The table below lists the calculated transverse speed of sound, longitudinal speed of sound, estimated Vickers hardness and density of 11 crystals of space group R3m, obtained with PBEsol in the unnamed code.

| crystal | transverse speed of sound (km/s) | longitudinal speed of sound (km/s) | estimated Vickers hardness (GPa) | density (g/cm³) |
|---|---|---|---|---|
| Al3GaInP5 | 3.6 | 6.5 | 6.57 | 3.3 |
| Al2GaIn2P5 | 3.2 | 5.9 | 6.03 | 3.8 |
| AlGa3InP5 | 3.4 | 6.0 | 6.90 | 4.0 |
| AlGa4As2P3 | 3.3 | 5.7 | 7.18 | 4.3 |
| Al3Ga2As5 | 3.1 | 5.4 | 6.18 | 4.3 |
| Ga4In3P7 | 3.0 | 5.4 | 6.24 | 4.5 |
| Al2Ga2Sb3As | 2.6 | 4.5 | 4.86 | 4.8 |
| AlGa4As5 | 2.9 | 5.0 | 6.41 | 5.0 |
| GaIn3SbP3 | 2.5 | 4.5 | 4.56 | 5.0 |
| In4SbP3 | 2.2 | 4.2 | 3.65 | 5.1 |
| In7Sb3As4 | 2.0 | 3.7 | 3.35 | 5.6 |

At the top of the range stands In7Sb3As4, with a density of 5.6 g/cm³. At the bottom stands Al3GaInP5, with 3.3 g/cm³. Next, set density against longitudinal speed of sound. On the whole, the crystals with a higher density are those with a lower longitudinal speed of sound. Against the tendency, AlGa4As5 combines a higher density than Al2Ga2Sb3As (5.0 g/cm³ against 4.8 g/cm³) with a longitudinal speed of sound that is higher (5.0 km/s against 4.5 km/s). The 4 crystals that contain antimony have a mean density of 5.1 g/cm³. The others average 4.2 g/cm³.